This section reports volume per atom and density of 15 crystals of four elements, computed with PBE in VASP. Mean atomic masses follow from the formula of each crystal and are not results of the calculations.

```
crystal,structure,mean atomic mass (u),volume per atom (Å³),density (g/cm³)
Ta12AlAgPt2,P2/m,168.5,17.6,15.883
HfTi2Ta2N5,R3m,70.6,10.5,11.154
GaTlAsP,Pmm2,95.0,26.0,6.071
NaLaSn2O6,Amm2,49.5,13.6,6.028
Zn2CdSnO4,P1,53.2,14.8,5.953
In4BAs2N3,R3m,66.2,18.9,5.805
ZrTaV2Si8,C222,49.9,14.3,5.789
Zn2CdCuO4,P3m1,46.3,13.3,5.786
K2BiSbO6,P4/mmm,50.5,14.5,5.769
NaSc2AgTe4,P4/mmm,91.4,26.9,5.647
Na4Hg2SbAs,Amm2,86.2,26.7,5.365
GeBiSbS4,I-4m2,75.9,24.2,5.208
Zn3Si2GeN6,P31m,34.1,11.2,5.072
GaB2AsN2,P3m1,32.4,10.6,5.059
Si6Ge3SnC4,R3m,39.5,14.8,4.420
```

The volume per atom and the mean atomic mass broadly rise together: a larger volume per atom usually comes with a higher mean atomic mass. The tendency does not hold for Si6Ge3SnC4 compared with HfTi2Ta2N5. With a larger volume per atom (14.8 Å³, against 10.5 Å³ for HfTi2Ta2N5), Si6Ge3SnC4 has a lower mean atomic mass, 39.5 u against 70.6 u. Averaged over the 3 crystals that contain sodium, the volume per atom is 22.4 Å³, against 15.9 Å³ for the remaining crystals. In this table the volume per atom is largest for NaSc2AgTe4 and smallest for HfTi2Ta2N5, with values of 26.9 Å³ and 10.5 Å³.